Below are defect formation energy and density of states near the Fermi level for 14 point defects in crystals that contain tin. All values come from PBE calculations run in GPAW.

```
crystal,crystal structure,defect,defect formation energy (eV),DOS within 0.4 eV of the Fermi level (states/eV per atom)
Ti2SnC,P6_3/mmc,"H interstitial, cell of 33 atoms",0.7,0.47
Cu2MoSnS6,R3,"Mo-on-Cu antisite (6-fold site), cell of 30 atoms",-0.9,0.46
InPdSn,P3m1,"Sn-on-In antisite, cell of 27 atoms",0.0,0.40
AuSn,NiAs type,"Sn vacancy, cell of 31 atoms",0.8,0.39
Li2AgSn,F-43m,"Ag vacancy, cell of 31 atoms",1.1,0.30
MgSnBi2,R3m,"Bi vacancy (next to 3 Mg and 1 Sn), cell of 27 atoms",0.7,0.26
Cd2SnSe3,P-3m1,"Sn interstitial, cell of 25 atoms",2.6,0.24
Ge3Sn,P6_3mc,"Sn vacancy, cell of 31 atoms",2.1,0.23
GeSn2C,P-4m2,"C-on-Ge antisite, cell of 32 atoms",1.4,0.19
Si2Ge5Sn,P3m1,"Si vacancy (next to 1 Ge and 3 Sn), cell of 31 atoms",1.1,0.18
SiGe4SnPb2,Amm2,"Sn-on-Pb antisite, cell of 32 atoms",-0.4,0.16
Si4GeSn2C5,Pm,"Si vacancy (site 2 of 4), cell of 23 atoms",2.1,0.15
GeSn,R-3m,"O interstitial, cell of 29 atoms",-1.4,0.07
Si3Ge4Sn,R3m,"Si-on-Sn antisite, cell of 32 atoms",-0.3,0.06
```

The table shows no clear relation between density of states near the Fermi level and defect formation energy. The energies refer to neutral defects and to atoms taken from or returned to the pure elements.